**Calculated surface energy and mean nearest-neighbour distance, films that contain fluorine**

The table lists surface energy and mean nearest-neighbour distance for 8 films that contain fluorine. We compute all values with PBEsol+D3(BJ) in SIESTA.

| crystal | crystal structure | film | surface energy (J/m²) | mean nearest-neighbour distance (Å) |
|---|---|---|---|---|
| KSbF6(001) | Fm-3m | 13.6 Å | 0.15 | 2.006 |
| RbF(001) | rock salt | 11.2 Å | 0.43 | 2.732 |
| RbLaF4(11-20) | R-3m | 4.2 Å | 0.58 | 2.354 |
| ZnHgF4(100) | Cmmm | 14.0 Å | 0.65 | 2.072 |
| SrF2(111) | fluorite | 16.6 Å | 0.70 | 2.472 |
| LaAgF4(11-20) | R-3m | 6.2 Å | 0.80 | 2.332 |
| LaOF(0001) | R-3m | 13.4 Å | 1.31 | 2.432 |
| LuOF(0001) | R-3m | 6.2 Å | 1.55 | 2.235 |

For this set, knowing the mean nearest-neighbour distance tells us little about the surface energy. For the surface energy, LuOF(0001) leads the table with 1.55 J/m², and KSbF6(001) comes last with 0.15 J/m².